Calculations with r2SCAN in VASP 6.6.1 give the mean nearest-neighbour distance and density of states near the Fermi level of the 8 crystals of space group P4/mmm shown in the table.

| crystal | mean nearest-neighbour distance (Å) | DOS within 0.2 eV of the Fermi level (states/eV per atom) |
|---|---|---|
| HfVO4 | 2.0992 | 0.1 |
| Ca2TaSnO6 | 2.1737 | 0.4 |
| VO2F | 1.8325 | 0.2 |
| YTi2S4I | 2.4742 | 0.6 |
| Ti2AlRu3 | 2.6245 | 0.4 |
| Ba2TiTaO6 | 2.1731 | 0.2 |
| Ti2Al2RhRu3 | 2.5861 | 0.3 |
| Ca2TiNbO6 | 2.0980 | 0.2 |

At one end of the density of states near the Fermi level range stands YTi2S4I with 0.6 states/eV per atom. At the other end stands HfVO4 with 0.1 states/eV per atom. In general, the higher the density of states near the Fermi level, the larger the mean nearest-neighbour distance, although the trend is not strict.

Compare VO2F and HfVO4: the density of states near the Fermi level is 0.2 states/eV per atom for VO2F and 0.1 states/eV per atom for HfVO4, so VO2F has the higher density of states near the Fermi level. Its mean nearest-neighbour distance, however, is smaller: 1.8325 Å against 2.0992 Å. For the 5 entries that contain oxygen, the density of states near the Fermi level averages 0.2 states/eV per atom. For all other entries it averages 0.4 states/eV per atom. Calculations of this type do not establish that all of these crystals can be made, and some have never been more than a model.